This table holds calculated mean nearest-neighbour distance and density for 12 crystals of two elements. The method was PET-OMAD-S+D3(BJ), and the program was UPET. Mean atomic masses come from the formulas, not from the calculations.

| crystal | mean nearest-neighbour distance (Å) | density (g/cm³) | mean atomic mass (u) |
|---|---|---|---|
| SnO2 (Fddd) | 1.9219 | 3.724 | 50.24 |
| SiC (P3m1) | 1.8747 | 3.274 | 20.05 |
| MgF2 (rutile) | 1.9759 | 3.194 | 20.77 |
| BaTe (rock salt) | 3.4193 | 5.502 | 132.47 |
| SiO2 (C2) | 1.6198 | 1.960 | 20.03 |
| GeO2 (Fddd) | 1.7283 | 3.535 | 34.88 |
| SiS2 (CdI2 type) | 2.2853 | 3.047 | 30.74 |
| MoO3 (Ama2) | 1.7493 | 3.911 | 35.99 |
| LiC (Immm) | 1.7017 | 1.448 | 9.48 |
| BeTe (zinc blende) | 2.4009 | 5.323 | 68.31 |
| GaN (rock salt) | 2.0980 | 7.528 | 41.87 |
| ScN (rock salt) | 2.2129 | 4.518 | 29.48 |

Where the mean atomic mass is higher, the density is mostly higher too. An exception is SnO2. Its mean atomic mass, 50.24 u, is higher than that of ScN, 29.48 u, but its density, 3.724 g/cm³, is lower than the 4.518 g/cm³ of ScN.

The lower density of SnO2 compared with ScN, despite heavier atoms, comes from a larger volume per atom: 22.4 Å³ against 10.8 Å³. SiS2 and SiC are also an exception: SiS2 has the higher mean atomic mass (30.74 u against 20.05 u), yet its density is lower (3.047 g/cm³ against 3.274 g/cm³). Although the atoms of SiS2 are heavier than those of SiC, SiS2 is less dense. The reason is the volume per atom, 16.7 Å³ for SiS2 against 10.2 Å³ for SiC.